**Computed values of formation energy, density and volume per atom for crystals of space group Imm2 that contain silicon**

For 19 crystals of space group Imm2 that contain silicon, the formation energy, density and volume per atom were obtained from PBE calculations carried out with VASP, and the results are collected in the following table. The mean atomic mass is not a result of the calculations but follows directly from the chemical formula.

```
crystal	formation energy (eV/atom)	density (g/cm³)	volume per atom (Å³)	mean atomic mass (u)
SiPb2	0.40	7.019	34.90	147.49
CaZrSi2Pb2	-0.05	6.481	25.70	100.31
Si2Sn	0.13	3.854	25.11	58.29
La2AlPtSi2	-0.91	6.762	22.76	92.68
BaZrSi2Ge2	-0.31	5.244	22.69	71.66
CaZrSi2As2	-0.33	4.490	20.79	56.22
CaZn2Si2	-0.22	4.086	18.45	45.40
Hf2CoPt2Si4	-0.47	9.891	17.13	102.05
Pd3PtSiGe3	-0.42	9.983	15.81	95.04
HfTi3Si8	-0.55	5.085	14.88	45.56
CoPdRuSi6	-0.35	5.540	14.49	48.33
W3Si5Ge	-0.25	10.098	13.97	84.95
CoNiRuSi6	-0.39	5.205	13.73	43.02
Co2Ni2RuSi10	-0.41	5.079	13.45	41.14
VSi4SnC4	0.28	4.128	13.28	33.00
Si2C	0.08	2.890	13.06	22.73
TaSi2C3	0.06	6.455	11.71	45.53
SiGe3O8	-1.85	5.556	9.31	31.16
Si3SnO8	-2.26	4.986	9.19	27.58
```

At the upper end of the range of volumes per atom stands SiPb2 with 34.90 Å³, and at the lower end Si3SnO8 with 9.19 Å³. As a rule, those crystals whose mean atomic mass is higher also have a volume per atom that is larger. An exception is Hf2CoPt2Si4 compared with Si2Sn. Its mean atomic mass is higher: 102.05 u versus 58.29 u. Its volume per atom is smaller: 17.13 Å³ versus 25.11 Å³. A further counterexample is provided by W3Si5Ge and CaZn2Si2. Although the mean atomic mass of W3Si5Ge is higher (84.95 u against 45.40 u), its volume per atom is smaller, at 13.97 Å³ as opposed to 18.45 Å³ for CaZn2Si2. For the 3 crystals that contain zirconium, the volume per atom averages 23.06 Å³. The other crystals have a mean value of 16.33 Å³.

With PBE, volumes typically come out slightly larger than measured, which makes the densities slightly too low.